## Overview of the calculated minimum direct gap, mean nearest-neighbour distance and ionisation energy of sheets that contain hafnium

The table lists the calculated minimum direct gap, mean nearest-neighbour distance and ionisation energy of 6 sheets that contain hafnium. All values were obtained with LDA in SIESTA.

```
crystal	form	minimum direct gap (eV)	mean nearest-neighbour distance (Å)	ionisation energy (eV)
HfS2	2 layers	1.8	2.51	6.375
ZrHfSe4	2 layers	0.3	2.65	5.643
HfBrN	3 layers	2.3	2.34	6.167
ZrHfS4	4 layers	0.7	2.52	6.358
Zr2HfSe6	single layer	1.1	2.65	5.812
Hf3TeSeS4	single layer	1.2	2.55	5.681
```

For HfS2 and ZrHfS4, nearly identical mean nearest-neighbour distances (2.51 Å vs 2.52 Å) are accompanied by distinctly different minimum direct gaps (1.8 eV vs 0.7 eV). In general, a larger mean nearest-neighbour distance is accompanied by a smaller minimum direct gap. Counter to this tendency, the minimum direct gap of Zr2HfSe6 (1.1 eV) is larger than that of ZrHfS4 (0.7 eV), even though the mean nearest-neighbour distance of Zr2HfSe6 is larger (2.65 Å vs 2.52 Å).